Data brief on films that contain zinc: surface energy and minimum direct gap

Below are the surface energy and minimum direct gap of 8 films that contain zinc, each calculated with r2SCAN using GPAW.

```
crystal          crystal structure   film  surface energy (J/m²)  minimum direct gap (eV)
Zn2HgTe3(11-20)               P3m1  6.6 Å                  0.251                    1.723
ZnHgS2(11-20)                  R3m  4.0 Å                  0.260                    2.219
ZnHgSeS(11-20)                P3m1  8.1 Å                  0.261                    1.780
ZnHgSe2(11-20)                 R3m  6.2 Å                  0.280                    1.540
Zn4SeS3(11-20)                P3m1  9.6 Å                  0.442                    2.882
CaZnF4(001)                 I4_1/a  8.2 Å                  0.585                    5.800
ZnGeN2(11-20)                  R3m  4.8 Å                  1.528                    0.989
ZnSiN2(100)                 Pna2_1  5.2 Å                  1.891                    2.873
```

The highest surface energy in the table belongs to ZnSiN2(100), at 1.891 J/m², and the lowest to Zn2HgTe3(11-20), at 0.251 J/m². There is no evident trend connecting the surface energy with the minimum direct gap in these data.